Below are 10 crystals that contain gallium with their volume per atom, minimum direct gap and density, each calculated with LDA using SIESTA.

```
crystal           volume per atom (Å³)  minimum direct gap (eV)  density (g/cm³)
Al2GaN3 (Immm)                     8.5                     2.77             5.37
ScAl2GaN4 (R3m)                    9.1                     2.25             5.10
AlGaIn2N4 (Pm)                    12.8                     0.85             6.20
Ga2AsP (Cm)                       21.1                     1.16             4.82
Ga5As3P2 (R3m)                    21.4                     0.93             4.93
GaAlAs2 (R3m)                     22.6                     0.88             4.53
GaInTeS (Pmn2_1)                  24.4                     0.96             5.87
GaInSe2 (P-6m2)                   25.5                     0.27             5.57
GaIn3TeSe3 (Cm)                   28.7                     0.19             5.64
ScGaSb2 (P3m1)                    31.1                     0.78             4.78
```

Crystals with a larger minimum direct gap tend to have a smaller volume per atom, though not in every case. One exception involves GaInTeS and AlGaIn2N4. The minimum direct gap of GaInTeS (0.96 eV) exceeds that of AlGaIn2N4 (0.85 eV), while its volume per atom (24.4 Å³) is larger than that of AlGaIn2N4 (12.8 Å³). The table places ScGaSb2 at the top in volume per atom with 31.1 Å³ and Al2GaN3 at the bottom with 8.5 Å³.